Calculated electron affinity and minimum direct gap of sheets that contain antimony

The table below lists the electron affinity and minimum direct gap of 16 sheets that contain antimony, all calculated with HSE06@PBE in GPAW. The crystal structures had been relaxed beforehand with another method, r2SCAN+D3(BJ).

| crystal | form | electron affinity (eV) | minimum direct gap (eV) |
|---|---|---|---|
| SbAsO4 | single layer | 2.397 | 5.1 |
| SbI3 | single layer | 3.676 | 3.0 |
| Sb2S3 | single layer | 3.841 | 2.1 |
| BiSbS2I2 | 2 layers | 3.782 | 2.4 |
| BiSbTeSe2 | single layer | 4.477 | 1.6 |
| Sb2S2O | 2 layers | 3.383 | 2.5 |
| Sb4Te5Se | 2 layers | 4.229 | 0.7 |
| BiSbI6 | single layer | 3.685 | 3.1 |
| Ge3Sb2O9 | 2 layers | 1.756 | 5.1 |
| Bi2Sb2Te5Se | 2 layers | 4.366 | 0.8 |
| AgSbP2Se6 | single layer | 3.678 | 2.4 |
| Bi3SbTe6 | single layer | 4.159 | 1.5 |
| YSbI6 | single layer | 3.181 | 3.5 |
| SbPO4 | 2 layers | 1.796 | 5.7 |
| BiSb3Se6 | 2 layers | 4.798 | 0.7 |
| BiSb3Te2Se4 | single layer | 4.482 | 1.5 |

Of all the crystals in the table, BiSb3Se6 has the largest electron affinity, 4.798 eV, and Ge3Sb2O9 the smallest, 1.756 eV. The minimum direct gap tends to run against the electron affinity. Crystals whose electron affinity is larger mostly show a smaller minimum direct gap, though not in every case. BiSb3Te2Se4 is an exception: its electron affinity is larger than that of Sb4Te5Se (4.482 eV against 4.229 eV), yet its minimum direct gap is larger, 1.5 eV against 0.7 eV. If we separate the 4 crystals that contain oxygen from the rest, the mean electron affinity is 2.333 eV in the first group and 4.029 eV in the second.